**Lattice parameter b and maximum atomic spin moment across crystals of space group Pmc2_1 that contain platinum, computed values**

The values in the table are computed ones: the lattice parameter b and maximum atomic spin moment of 10 crystals of space group Pmc2_1 that contain platinum, from PBE runs in VASP 6.6.1.

| crystal | b (Å) | max. spin moment of an atom (μB) |
|---|---|---|
| NbCoPtSi3 | 9.339 | 0.00 |
| TaCoPtAs3 | 9.303 | 0.00 |
| VAuPtSi3 | 9.157 | 0.00 |
| VPt2Si3 | 9.154 | 0.00 |
| CrPt2Si3 | 9.047 | 0.27 |
| Ca2FePtAs2 | 8.624 | 2.11 |
| SrMnPt | 8.304 | 3.97 |
| Mn4HgPt | 8.283 | 3.50 |
| Cr3PtAsP | 7.949 | 2.48 |
| VNiPt2Si2 | 7.442 | 1.44 |

For the 5 crystals that contain silicon, the maximum atomic spin moment averages 0.34 μB, compared with 2.41 μB for all the others. The maximum atomic spin moment and the lattice parameter b broadly run against each other here. Where the maximum atomic spin moment is larger, the lattice parameter b is mostly smaller. An example that breaks the trend is SrMnPt, which has a larger maximum atomic spin moment than VNiPt2Si2 (3.97 μB and 1.44 μB) but a lattice parameter b that is larger (8.304 Å and 7.442 Å).